We calculated the lattice parameter a, density and density of states at the Fermi level of 6 crystals of space group P4/nmm. The method was PBEsol, and the program was GPAW 26.7.0. Unlike the other columns, the mean atomic mass is not computed. It is fixed by the composition.

```
crystal,mean atomic mass (u),a (Å),density (g/cm³),DOS at the Fermi level (states/eV per atom)
PtSi,111.58,3.4108,12.9,0.12
NiCu,61.12,2.4822,9.3,1.29
ZrPbS,110.16,3.9648,8.6,0.36
TiCo,53.40,3.0058,6.8,1.05
TiNi,53.28,3.0631,6.7,1.15
TiGe,60.25,3.4869,6.3,0.62
```

Of all crystals listed, NiCu has the highest density of states at the Fermi level (1.29 states/eV per atom). PtSi has the lowest density of states at the Fermi level (0.12 states/eV per atom). In this table, the density of states at the Fermi level mostly falls as the lattice parameter a rises. A few crystals may depart from this. An example against the trend is ZrPbS. Its lattice parameter a of 3.9648 Å exceeds the 3.4108 Å of PtSi. Its density of states at the Fermi level of 0.36 states/eV per atom is nonetheless higher than that of PtSi, which is 0.12 states/eV per atom.